Below are mean nearest-neighbour distance and surface energy for 10 films with (11-20) faces that contain sulfur. The values were computed with PET-OMat-S, using UPET 0.3.1.

```
crystal,crystal structure,film,mean nearest-neighbour distance (Å),surface energy (J/m²)
Ti2CS(11-20),P6_3/mmc,4.7 Å,2.1644,2.148
Ce2SO2(11-20),P-3m1,3.9 Å,2.3202,0.787
CrAuS2(11-20),R-3m,7.1 Å,2.3047,0.595
MgZnSeS(11-20),P3m1,4.1 Å,2.3373,0.344
MgZn4Se4S(11-20),R3m,8.1 Å,2.4084,0.317
Cd5Se2S3(11-20),R3m,8.5 Å,2.5487,0.293
ZnCd3Se2S2(11-20),R3m,10.3 Å,2.5002,0.227
Pb2SeS(11-20),R-3m,4.3 Å,2.7641,0.179
Pb2TeS(11-20),R-3m,4.4 Å,2.8211,0.158
ZnHg2SeS2(11-20),P3m1,8.3 Å,2.4498,0.122
```

Mean nearest-neighbour distance: maximum 2.8211 Å (Pb2TeS(11-20)), minimum 2.1644 Å (Ti2CS(11-20)). In most cases, the larger the mean nearest-neighbour distance, the lower the surface energy. One exception: Cd5Se2S3(11-20), with mean nearest-neighbour distance 2.5487 Å, has a surface energy of 0.293 J/m², while ZnHg2SeS2(11-20), with mean nearest-neighbour distance 2.4498 Å, has 0.122 J/m². So Cd5Se2S3(11-20) has the larger mean nearest-neighbour distance but its surface energy is higher.